# Calculated band gap, ionisation energy and electron affinity of films with (110) faces

We report here the band gap, ionisation energy and electron affinity of 10 films with (110) faces. Each value comes from a WC calculation run in GPAW. The crystal structures used here had been relaxed beforehand with PBE.

```
crystal	crystal structure	film	band gap (eV)	ionisation energy (eV)	electron affinity (eV)
SnS2(110)	Fd-3m	10.5 Å	0.83	6.026	5.2
BP(110)	zinc blende	11.3 Å	0.24	5.391	5.2
CdSe(110)	zinc blende	11.0 Å	1.17	5.718	4.5
InAs(110)	zinc blende	6.6 Å	0.49	4.939	4.4
ZnSe2(110)	Pa-3	9.0 Å	0.81	5.165	4.4
GaP(110)	zinc blende	11.7 Å	1.18	5.317	4.1
GaAs(110)	zinc blende	16.3 Å	0.71	4.844	4.1
Al2Ga3N5(110)	–	8 Å, Al at the surface	1.45	5.378	3.9
ZnTe(110)	zinc blende	8.7 Å	1.76	5.255	3.5
PbS(110)	rock salt	8.5 Å	1.33	4.568	3.2
```

Among these crystals, SnS2(110) has the highest ionisation energy (6.026 eV), while PbS(110) has the lowest (4.568 eV). The ionisation energy and the electron affinity tend to rise together: a higher ionisation energy usually comes with a larger electron affinity.

An exception is found in Al2Ga3N5(110) and InAs(110). The ionisation energy is 5.378 eV for Al2Ga3N5(110) and 4.939 eV for InAs(110), so Al2Ga3N5(110) has the higher ionisation energy, while its electron affinity, 3.9 eV, is smaller than that of InAs(110), 4.4 eV. A similar ionisation energy does not imply a similar electron affinity here. For BP(110) the ionisation energy is 5.391 eV and the electron affinity 5.2 eV, for Al2Ga3N5(110) the ionisation energy is 5.378 eV and the electron affinity 3.9 eV.